Crystals that contain nitrogen: Debye temperature, density, elastic constant C44 and elastic constant C13

Listed below are the Debye temperature, density, elastic constant C44 and elastic constant C13 of 7 crystals that contain nitrogen. All values were obtained from calculations with MACE-MPA-0 in MACE 0.3.16.

```
crystal,elastic Debye temperature (K),density (g/cm³),C44 (GPa),C13 (GPa)
TiNb2N3 (P-3m1),600.4,7.3,172.83,258
TiMoN (I4_1md),521.7,7.2,100.36,190
Al2GaN3 (P3m1),759.6,4.2,95.04,78
B5P4N (R3m),813.6,3.0,85.19,82
Zr3HfCr2N6 (P-3m1),548.9,7.8,78.11,130
TaV6N7 (R-3),479.9,7.8,75.39,183
TaNb4VN6 (P-6),467.9,8.5,72.23,173
```

- The lowest density is obtained for B5P4N, with 3.0 g/cm³, and the highest for TaNb4VN6, with 8.5 g/cm³.
- A higher Debye temperature tends to go with a lower density in this table.
- TiNb2N3 and TiMoN run against this tendency. Although TiNb2N3 has the higher Debye temperature (600.4 K, compared with 521.7 K for TiMoN), its density of 7.3 g/cm³ is higher than the 7.2 g/cm³ of TiMoN.